In the table below, 12 crystals of space group P-42_1m that contain oxygen are listed together with their lattice parameter c and elastic constant C12, which were calculated with MACE-MPA-0 using MACE.

| crystal | c (Å) | C12 (GPa) |
|---|---|---|
| RuPbO4 | 6.6791 | 99.93 |
| PtIrO4 | 6.4793 | 232.77 |
| HfNbO4 | 6.2981 | 172.61 |
| TaVO4 | 6.1741 | 172.70 |
| HfGeO4 | 6.1564 | 153.14 |
| ZrSiO4 | 6.0615 | 149.25 |
| TiNbO4 | 6.0258 | 170.64 |
| TaNbO4 | 6.0002 | 222.54 |
| SnSiO4 | 5.9709 | 144.57 |
| TiRuO4 | 5.9122 | 204.98 |
| TiSiO4 | 5.7322 | 177.18 |
| La2Si3N4O3 | 5.1252 | 110.43 |

The elastic constant C12 and the lattice parameter c do not appear to be related in any clear way here. PtIrO4 is found to have the highest elastic constant C12 in the table (232.77 GPa), while RuPbO4 has the lowest (99.93 GPa).